**Listing of mean nearest-neighbour distance, formation energy and density for crystals of space group P3m1**

We calculate mean nearest-neighbour distance, formation energy and density for 11 crystals of space group P3m1 with PBE, using VASP, and list them below. The formula alone fixes the mean atomic mass, so no calculation enters that column.

| crystal | mean nearest-neighbour distance (Å) | mean atomic mass (u) | formation energy (eV/atom) | density (g/cm³) |
|---|---|---|---|---|
| NiRu | 2.541 | 79.9 | 0.1421 | 10.6 |
| AlGaBi2 | 2.786 | 128.7 | 0.0533 | 6.4 |
| Ga3In3B2N8 | 1.850 | 43.0 | 0.0036 | 6.0 |
| CsAu3PCl | 2.590 | 131.7 | -0.4179 | 6.7 |
| CdPbSe2 | 2.759 | 119.4 | -0.4837 | 5.7 |
| ZrTaNbSe6 | 2.681 | 93.2 | -0.5876 | 7.3 |
| MgHgSe2 | 2.636 | 95.7 | -0.7123 | 5.5 |
| HfTi2Mo3N6 | 2.148 | 53.8 | -0.9226 | 8.7 |
| Zn5CuO6 | 1.992 | 40.5 | -1.2538 | 5.5 |
| Cs3BiSbCl9 | 2.893 | 74.9 | -1.4969 | 3.4 |
| MgZn4GeO6 | 2.012 | 37.9 | -1.5003 | 4.8 |

The highest formation energy belongs to NiRu (0.1421 eV/atom), the lowest to MgZn4GeO6 (-1.5003 eV/atom). Across the table, densities and formation energies mostly rise together. Exceptions exist, among them HfTi2Mo3N6 and Ga3In3B2N8. The density of HfTi2Mo3N6 is higher (8.7 g/cm³ versus 6.0 g/cm³), while its formation energy is lower (-0.9226 eV/atom versus 0.0036 eV/atom). Densities from PBE tend to be slightly low, because the method usually gives slightly larger volumes than measured. Calculations like these leave open whether each crystal can actually be made. Some are purely hypothetical.